**Calculated density, c-axis thermal expansion coefficient at 300 K and lattice parameter a for crystals of space group P3m1 that contain nitrogen**

The table below lists the density, c-axis thermal expansion coefficient at 300 K and lattice parameter a of 9 crystals of space group P3m1 that contain nitrogen, all calculated with PBEsol in VASP 6.6.1.

| crystal | density (g/cm³) | c-axis thermal expansion coefficient at 300 K (×10⁻⁶/K) | a (Å) |
|---|---|---|---|
| In2PN | 5.66 | 3 | 3.8185 |
| Al2InN3 | 4.84 | 3 | 3.2290 |
| GaBPN | 4.45 | 3 | 3.1785 |
| AlBPN | 3.01 | 2 | 3.1549 |
| YScAlN3 | 4.99 | 9 | 3.1802 |
| YScGaN3 | 5.86 | 11 | 3.2328 |
| YScInN3 | 6.35 | 10 | 3.3221 |
| Al3P2N | 2.58 | -1 | 3.6044 |
| GaInN2 | 6.59 | 3 | 3.3540 |

YScGaN3 has the largest c-axis thermal expansion coefficient at 300 K here, 11 ×10⁻⁶/K, while Al3P2N has the smallest c-axis thermal expansion coefficient at 300 K, -1 ×10⁻⁶/K. On the whole, the density goes up with the c-axis thermal expansion coefficient at 300 K: where the c-axis thermal expansion coefficient at 300 K is larger, the density tends to be higher too. Not every pair fits. YScAlN3 has a c-axis thermal expansion coefficient at 300 K of 9 ×10⁻⁶/K and GaInN2 one of 3 ×10⁻⁶/K, so the c-axis thermal expansion coefficient at 300 K of YScAlN3 is larger, but the density of YScAlN3 is lower: 4.99 g/cm³, compared with 6.59 g/cm³ for GaInN2. Replacing one element by heavier members of its group, YScAlN3 9 ×10⁻⁶/K, YScGaN3 11 ×10⁻⁶/K, YScInN3 10 ×10⁻⁶/K, does not shift the c-axis thermal expansion coefficient at 300 K the same way at every step.